The table below collects the mean nearest-neighbour distance and density for 11 crystals of space group C2/m that contain copper, computed with PET-MAD-S 1.6 in UPET 0.3.1. Mean atomic mass is different: there is no calculation behind it, just the chemical formula.

| crystal | mean nearest-neighbour distance (Å) | mean atomic mass (u) | density (g/cm³) |
|---|---|---|---|
| ScIn2Cu3O6 | 1.9118 | 46.77 | 5.82 |
| CdCu2SnO4 | 1.9179 | 52.78 | 6.28 |
| NaCu3S2 | 2.3657 | 46.29 | 4.69 |
| AlCu | 2.4448 | 45.26 | 5.49 |
| NiCu4 | 2.4961 | 62.58 | 9.27 |
| Al5Cu3Ru2 | 2.4989 | 52.77 | 6.75 |
| NiCu5 | 2.5056 | 62.74 | 9.26 |
| Cu5Pd | 2.5277 | 70.69 | 9.65 |
| ZnCu2 | 2.5539 | 64.16 | 8.76 |
| Cu5AuSn6 | 2.5977 | 102.25 | 8.75 |
| Cu3SbTe4 | 2.6888 | 102.85 | 7.12 |

Of all the crystals here, Cu3SbTe4 gives the largest mean nearest-neighbour distance, 2.6888 Å, and ScIn2Cu3O6 the smallest mean nearest-neighbour distance, 1.9118 Å. As a rough rule in this table, a larger mean nearest-neighbour distance goes along with a higher mean atomic mass, with some exceptions. Take AlCu and ScIn2Cu3O6, though. The mean nearest-neighbour distance of AlCu is larger, 2.4448 Å to 1.9118 Å, but its mean atomic mass, at 45.26 u, is lower than the 46.77 u of ScIn2Cu3O6.